### Computed Young's modulus and elastic constant C13 for crystals that contain fluorine

Using UPET with PET-OMat-S, we computed the Young's modulus and elastic constant C13 of 11 crystals that contain fluorine, and the table reports the results. The mean atomic mass is given for reference and follows from the formula, not from the calculations.

| crystal | structure | Young's modulus (GPa) | mean atomic mass (u) | C13 (GPa) |
|---|---|---|---|---|
| Cs4CrPtF12 | R-3m | 15 | 55.9 | 10 |
| Rb4CrPtF12 | R-3m | 17 | 45.4 | 11 |
| CsLiCoF4 | P4/mmm | 25 | 39.3 | 12 |
| PdPtF6 | R-3 | 46 | 51.9 | 33 |
| BaClF | P4/nmm | 47 | 63.9 | 31 |
| Ag2F | CdI2 type | 53 | 78.2 | 69 |
| Mn3ZnF8 | P-42m | 56 | 31.8 | 60 |
| Li3CoF6 | R-3 | 58 | 19.4 | 33 |
| Cs2ZrNi3F12 | R-3m | 63 | 42.3 | 23 |
| Mg2ScSe3F | P-6m2 | 94 | 49.9 | 38 |
| Ga2FeF9 | P-3m1 | 133 | 30.5 | 84 |

In general, the elastic constant C13 is higher where the Young's modulus is higher, with some exceptions. An example that departs from the trend is Cs2ZrNi3F12. Its Young's modulus of 63 GPa lies above the 53 GPa of Ag2F, yet its elastic constant C13 is lower: 23 GPa against 69 GPa. Averaged over the 3 crystals that contain caesium, the elastic constant C13 is 15 GPa. For the remaining crystals, the average is 45 GPa. The elastic constant C13 ranges from 10 GPa for Cs4CrPtF12 to 84 GPa for Ga2FeF9.